Table of minimum direct gaps for crystals that contain gallium

For 11 crystals that contain gallium I calculated the minimum direct gaps with G0W0@PBE, using VASP, and collected the results below. Structures: relaxed earlier with PBEsol, then used as they were. Mean atomic mass comes from the formula alone, not from the calculations.

```
crystal	minimum direct gap (eV)	mean atomic mass (u)
YGa2InN4 (P-42m)	2.10	49.90
ZnGaPS (R3m)	2.80	49.53
Al2Ga4AsP5 (Pmm2)	2.12	46.89
ScGa2InN4 (P3m1)	1.97	44.41
GaCuO2 (R-3m)	3.05	41.32
YScGaN3 (I4mm)	1.33	40.93
Cs2LiGaH4F2 (C2/m)	4.86	38.45
Sc2GaInO6 (P-3m1)	3.46	37.04
AlGa3O6 (Cm)	4.81	33.21
GaInB2N4 (Cm)	3.07	32.77
LiGaO2 (R-3m)	6.36	27.17
```

The minimum direct gap runs from 1.33 eV for YScGaN3 up to 6.36 eV for LiGaO2. Crystals with a higher mean atomic mass mostly have a smaller minimum direct gap, though not in every case. This does not hold for ZnGaPS and YScGaN3, though: the mean atomic mass of ZnGaPS is higher (49.53 u compared with 40.93 u), yet its minimum direct gap is larger than that of YScGaN3 (2.80 eV compared with 1.33 eV). The 4 crystals that contain oxygen have a mean minimum direct gap of 4.42 eV, the others one of 2.61 eV.